A table of ionisation energy and minimum direct gap for films with (010) faces

The table gives calculated ionisation energy and minimum direct gap for 6 films with (010) faces. The calculations were done in the unnamed code at the r2SCAN+D3(BJ)-ATM level.

```
crystal         crystal structure                     film  ionisation energy (eV)  minimum direct gap (eV)
TaNO(010)                  P2_1/c                    5.1 Å                   3.256                     0.96
ZnHg2Te3(010)                   –  13 Å, Te at the surface                   5.040                     0.95
ZnHg2Te2S(010)                  –   13 Å, S at the surface                   5.189                     0.54
In2O3(010)                   Pbcn                    5.5 Å                   6.495                     1.09
YNbO4(010)                   C2/c                    5.5 Å                   7.408                     4.58
BaZnF4(010)                Cmc2_1                   21.8 Å                   7.560                     5.42
```

When we compare the minimum direct gap with the ionisation energy, we see that a larger minimum direct gap usually comes with a higher ionisation energy. TaNO(010) and ZnHg2Te2S(010) depart from this pattern. The minimum direct gap is larger for TaNO(010) (0.96 eV) than for ZnHg2Te2S(010) (0.54 eV), yet the ionisation energy of TaNO(010), at 3.256 eV, is lower than the 5.189 eV found for ZnHg2Te2S(010).

TaNO(010) (0.96 eV) and ZnHg2Te3(010) (0.95 eV) hardly differ in minimum direct gap. Their ionisation energies, however, are 3.256 eV and 5.040 eV. Looking at the ionisation energy, the two ends are BaZnF4(010) (7.560 eV) and TaNO(010) (3.256 eV).